# Calculated maximum atomic spin moments of crystals of space group R-3m

For this exercise we took 11 crystals of space group R-3m and calculated their maximum atomic spin moments with PBE, using SIESTA. The results are in the table. Before these calculations, the crystal structures had been relaxed with PBEsol. The column with the mean atomic mass was taken from the formulas, not from the calculations.

| crystal | max. spin moment of an atom (μB) | mean atomic mass (u) |
|---|---|---|
| MgNiO2 | 1.56 | 29 |
| CoO | 2.34 | 37 |
| CrAgS2 | 2.76 | 56 |
| MnFe6Co | 2.42 | 56 |
| MgCoO2 | 2.55 | 29 |
| Ni3Au2 | 0.63 | 114 |
| Ta6Fe7 | 1.44 | 114 |
| MnCoPt6 | 3.84 | 161 |
| CoNi2Pt | 1.80 | 93 |
| CaFe4O8 | 1.44 | 30 |
| CoNiPt4Ru2 | 1.78 | 138 |

We looked for a trend between the maximum atomic spin moment and the mean atomic mass and did not find one in this table. Among the crystals, 4 contain nickel. Their mean maximum atomic spin moment was 1.44 μB, while the others had a mean maximum atomic spin moment of 2.40 μB. Of all the crystals, MnCoPt6 had the largest maximum atomic spin moment (3.84 μB), while Ni3Au2 had the smallest (0.63 μB).